Listed below are 11 crystals that contain magnesium with their volume per atom and formation energy, all calculated with PBE in SIESTA.

| crystal | structure | volume per atom (Å³) | formation energy (eV/atom) |
|---|---|---|---|
| Li2MgPbP2O8 | P-3 | 11.3 | -2.241 |
| Mg2GeSnO6 | R3 | 10.9 | -2.027 |
| MgZn3O4 | Cm | 12.3 | -1.766 |
| Mg2TaBiN4 | I-4m2 | 12.6 | -0.526 |
| Mg5Hg | P2/m | 21.8 | -0.110 |
| MgRuP2 | R3m | 21.2 | -0.073 |
| Mg10InPb | P-62m | 23.7 | -0.034 |
| Mg3GaP | Pm-3m | 23.6 | -0.023 |
| LiMg7 | P-6m2 | 22.3 | -0.019 |
| Mg2Zn | I4/mmm | 19.5 | -0.014 |
| LiMg7 | Im-3m | 22.2 | -0.004 |

Among all entries, LiMg7 (Im-3m) shows the highest formation energy (-0.004 eV/atom) and Li2MgPbP2O8 the lowest (-2.241 eV/atom). Crystals with a higher formation energy mostly have a larger volume per atom as well, though not without exceptions.

Mg2Zn and Mg10InPb run against this tendency: Mg2Zn has the higher formation energy of the two (-0.014 eV/atom against -0.034 eV/atom), yet its volume per atom is smaller (19.5 Å³ against 23.7 Å³). Also against the trend: LiMg7 (Im-3m) has a higher formation energy than Mg3GaP (-0.004 eV/atom vs. -0.023 eV/atom) but a smaller volume per atom (22.2 Å³ vs. 23.6 Å³). The 3 crystals that contain oxygen have a mean formation energy of -2.011 eV/atom, the others one of -0.100 eV/atom. Densities calculated with PBE are usually slightly too low, since its volumes are slightly larger than measured.